Calculated static permittivity and density for crystals that contain chlorine

For 10 crystals that contain chlorine we calculated the static permittivity and density with PBE+D3(BJ) in VASP, and the table collects the results.

\begin{tabular}{lrrr}
\hline
crystal & structure & static relative permittivity & density (g/cm³) \\
\hline
Be2BrCl3 & Cm & 3.71 & 2.4 \\
MgCl2 & P-4m2 & 4.86 & 2.0 \\
ZrHfCl4F4 & P2 & 5.32 & 3.6 \\
ZnCl2 & Pna2\_1 & 5.63 & 3.1 \\
Au2BrCl & I-4m2 & 6.00 & 8.0 \\
BaCl2 & CdI2 type & 6.42 & 3.2 \\
ZrTiCl8 & P2 & 6.60 & 2.7 \\
BaCl2 & fluorite & 7.65 & 3.5 \\
ZrNCl & R-3m & 12.34 & 4.5 \\
MgCl2 & Pmma & 13.22 & 2.3 \\
\hline
\end{tabular}

If you scan the density column, the top value belongs to Au2BrCl with 8.0 g/cm³ and the bottom value to MgCl2 (P-4m2) with 2.0 g/cm³. In this table there is no clear connection between the density and the static permittivity.